**Elastic constant C44 and net spin moment per atom of crystals of two elements**

Calculated values of elastic constant C44 and net spin moment per atom for 9 crystals of two elements follow. All runs used PBEsol in VASP.

| crystal | structure | C44 (GPa) | net moment per atom (μB) |
|---|---|---|---|
| VO2 | rutile | 134.81 | 0.3 |
| Ni3Cu | Cu3Au type | 132.79 | 0.4 |
| Ni3Au | Cu3Au type | 110.62 | 0.4 |
| Co2Ag | I4/mmm | 94.40 | 1.1 |
| CoPt | WC type | 89.13 | 1.1 |
| CoSe2 | Pa-3 | 68.86 | 0.0 |
| MgRu2 | cubic Laves | 64.71 | 0.3 |
| VAg3 | P4/mmm | 64.36 | 0.0 |
| CaMn | CsCl type | 28.22 | 1.9 |

The elastic constant C44 does not follow the net spin moment per atom in any clear way here. The elastic constant C44 ranges from 28.22 GPa for CaMn to 134.81 GPa for VO2.